Calculated formation energy and shear modulus of crystals that contain phosphorus

The following table contains calculated values of formation energy and shear modulus for 8 crystals that contain phosphorus. The calculations were carried out in SevenNet with SevenNet-l3i5.

| crystal | structure | formation energy (eV/atom) | shear modulus (GPa) |
|---|---|---|---|
| ReMoP2 | P-3m1 | -0.421 | 65 |
| Ta2Nb3P5 | C2/m | -0.705 | 33 |
| AlGa2In2As3P2 | Cm | -0.350 | 32 |
| Ga4In2Sb3As2P | Pm | -0.206 | 22 |
| ZnGeSbP | I2_12_12_1 | -0.068 | 21 |
| GaIn5Sb4AsP | Cm | -0.156 | 17 |
| Rb2Cd8AsP5 | P2/m | -0.213 | 16 |
| CdAu3P6 | C2 | -0.124 | 12 |

It can be seen that shear modulus and formation energy mostly run in opposite directions: the crystals with a higher shear modulus usually have a lower formation energy. The trend does not hold everywhere. Compared with Rb2Cd8AsP5, ZnGeSbP has a higher shear modulus (21 GPa against 16 GPa), but its formation energy is higher (-0.068 eV/atom against -0.213 eV/atom).